Here we collect the surface energy, minimum direct gap and ionisation energy of 10 films that contain titanium. The values come from calculations with PBEsol, run in VASP.

| crystal | crystal structure | film | surface energy (J/m²) | minimum direct gap (eV) | ionisation energy (eV) |
|---|---|---|---|---|---|
| Cs2TiCl6(111) | Fm-3m | 17.6 Å | 0.1 | 2.301 | 6.594 |
| TiCu4S4(001) | I-42m | 20.9 Å | 0.3 | 1.454 | 5.625 |
| HfTiSe4(010) | Pc | 6.5 Å | 0.4 | 1.038 | 6.038 |
| TiO2(11-20) | P6_222 | 9.5 Å | 0.7 | 2.993 | 7.258 |
| ZrTiO4(010) | P2/c | 10.2 Å | 0.7 | 3.292 | 7.944 |
| TiSnO4(100) | I-4m2 | 5.8 Å | 0.8 | 2.320 | 6.437 |
| TiTaO4(110) | I4_1md | 9.5 Å | 1.0 | 0.352 | 4.674 |
| BaTiNi2Sb2(11-20) | R3m | 4.3 Å | 1.0 | 0.398 | 3.542 |
| HfTiO4(010) | Pc | 9.4 Å | 1.1 | 2.925 | 7.619 |
| TiNiSn(110) | half-Heusler | 4.1 Å | 1.9 | 0.395 | 4.345 |

ZrTiO4(010) has the largest minimum direct gap in the table, 3.292 eV. TiTaO4(110) has the smallest, 0.352 eV. In most cases, a larger minimum direct gap comes with a higher ionisation energy. BaTiNi2Sb2(11-20) and TiTaO4(110) break the pattern. The minimum direct gap is 0.398 eV for BaTiNi2Sb2(11-20) and 0.352 eV for TiTaO4(110). The ionisation energy is 3.542 eV for BaTiNi2Sb2(11-20) and 4.674 eV for TiTaO4(110), so that of BaTiNi2Sb2(11-20) is lower.